**Calculated band gap, mean nearest-neighbour distance and ionisation energy across films that contain scandium**

Using PBEsol in VASP, we calculated the band gap, mean nearest-neighbour distance and ionisation energy of 8 films that contain scandium, and the results are listed below.

```
crystal           crystal structure    film  band gap (eV)  mean nearest-neighbour distance (Å)  ionisation energy (eV)
LiScS2(11-20)                 P-6m2  17.4 Å          1.199                                2.475                   5.032
ScCuS2(11-20)                  P3m1   5.6 Å          0.907                                2.284                   4.950
YSc2In3N6(100)                 C2/m  20.9 Å          1.434                                2.264                   4.401
YSc2InN4(100)                I4/mmm   9.3 Å          0.914                                2.221                   3.738
YSc2AlN4(010)                    Cm   7.9 Å          0.446                                2.046                   3.305
ScInO3(11-20)              P6_3/mmc   5.1 Å          1.958                                2.000                   5.351
ScGa2InO6(10-10)              P-3m1   8.6 Å          1.850                                1.950                   6.379
ScNbO4(001)                    P2/c   5.1 Å          2.828                                1.889                   6.891
```

On the whole, band gap and ionisation energy go together here: where the band gap is larger, the ionisation energy is usually higher too. Exceptions exist. For YSc2In3N6(100), the band gap is 1.434 eV and the ionisation energy 4.401 eV, for LiScS2(11-20) they are 1.199 eV and 5.032 eV, so the band gap of YSc2In3N6(100) is larger while its ionisation energy is lower. At the top end of the ionisation energy range sits ScNbO4(001) with 6.891 eV, and at the bottom end sits YSc2AlN4(010) with 3.305 eV.